**Table of formation energy, elastic constant C12 and elastic constant C11, crystals that contain lithium**

Below are 18 crystals that contain lithium with their formation energy, elastic constant C12 and elastic constant C11. Each value was computed in MACE at the MACE-MPA-0 level.

```
crystal	structure	formation energy (eV/atom)	C12 (GPa)	C11 (GPa)
KLiTi4O8	F-43m	-2.816	116.8	153.87
LiZn3SbO6	R-3c	-1.541	109.4	220.45
Li2NbAsO6	R3	-2.119	90.8	196.41
LiAgPtSn	F-43m	-0.435	86.8	92.79
Li2PbSb2O7	I4/mmm	-1.659	82.4	241.48
Li2BiSbO6	R3	-1.591	79.5	176.87
CsLi6BiO6	R-3m	-1.775	57.6	161.92
Li6CS	P-6m2	-0.296	52.3	70.89
Li2TaNbO6	R3	-2.765	51.7	196.91
Li6SeC	P-6m2	-0.261	48.6	69.10
Li2CuSb	Heusler	-0.299	47.3	37.85
LiLaCu4Ge4	P4mm	-0.283	40.0	114.72
NaLi4Ag3S4	P-43m	-0.795	32.4	68.33
LiGdSO	P4/nmm	-2.472	31.1	174.92
Li3LaMn2	P6/mmm	0.248	30.0	46.72
Li6In5Cd	P3m1	-0.281	23.0	67.32
Li3In	Fm-3m	-0.248	18.6	32.75
Li3Ag2BrCl4	R3m	-1.348	16.8	29.15
```

A higher elastic constant C11 usually goes with a lower formation energy in this table. The trend fails for LiZn3SbO6 against KLiTi4O8. Elastic constant C11: 220.45 GPa and 153.87 GPa. Formation energy: −1.541 eV/atom and −2.816 eV/atom. The formation energy of LiZn3SbO6 is higher despite the higher elastic constant C11. Mean formation energy: −2.092 eV/atom for the 8 crystals that contain oxygen, −0.400 eV/atom for the others.